Crystals of space group Cm that contain phosphorus: density and mean nearest-neighbour distance

The table lists the density and mean nearest-neighbour distance of 8 crystals of space group Cm that contain phosphorus. All values were calculated with PBEsol in Quantum ESPRESSO.

| crystal | density (g/cm³) | mean nearest-neighbour distance (Å) |
|---|---|---|
| In6SbAs3P2 | 5.4 | 2.597 |
| In2AsP | 5.2 | 2.573 |
| In3AsP2 | 5.1 | 2.558 |
| Ga6SbAs3P2 | 5.1 | 2.408 |
| AlGa2SbP2 | 4.3 | 2.401 |
| Ga5BP6 | 4.1 | 2.189 |
| Al6SbAs3P2 | 3.4 | 2.422 |
| Al7As2P3N2 | 3.1 | 2.172 |

Density and mean nearest-neighbour distance mostly rise together. A higher density usually comes with a larger mean nearest-neighbour distance. An exception is AlGa2SbP2. Its density of 4.3 g/cm³ is higher than the 3.4 g/cm³ of Al6SbAs3P2. Its mean nearest-neighbour distance of 2.401 Å is smaller than the 2.422 Å of Al6SbAs3P2. In the series Al6SbAs3P2 2.422 Å, Ga6SbAs3P2 2.408 Å, In6SbAs3P2 2.597 Å, one element moves down its group. The mean nearest-neighbour distance does not change in one direction.